## Band gap, work function and surface energy of films with (11-20) faces

We consider 11 films with (11-20) faces. Their band gap, work function and surface energy were calculated with ABINIT 10.8.3 at the PBEsol level and are listed below.

\begin{tabular}{lrrrrr}
\hline
crystal & crystal structure & film & band gap (eV) & work function (eV) & surface energy (J/m²) \\
\hline
InAg(11-20) & WC type & 11.1 Å & 0.0 & 4.059 & 0.57 \\
BaSi2(11-20) & P-3m1 & 8.1 Å & 0.0 & 3.184 & 0.59 \\
VGe2Sb(11-20) & R3m & 5.5 Å & 0.0 & 4.275 & 0.70 \\
CaSi2(11-20) & R-3m & 7.7 Å & 0.0 & 3.568 & 1.00 \\
Ti2C(11-20) & R-3m & 6.1 Å & 0.0 & 3.173 & 3.19 \\
BiSbTe(11-20) & P3m1 & 4.4 Å & 0.0 & 4.290 & 0.34 \\
AlAg(11-20) & R-3m & 7.3 Å & 0.0 & 4.423 & 1.00 \\
ZrSiC2(11-20) & P3m1 & 5.0 Å & 0.0 & 3.581 & 1.76 \\
PtTeSe(11-20) & P3m1 & 5.9 Å & 0.0 & 5.101 & 0.86 \\
WSiC2(11-20) & P3m1 & 7.7 Å & 0.0 & 4.640 & 2.25 \\
Al4Ag3(11-20) & R3m & 5.8 Å & 0.0 & 4.239 & 1.05 \\
\hline
\end{tabular}

Knowing the work function of a crystal in this table does not allow a reliable estimate of its surface energy.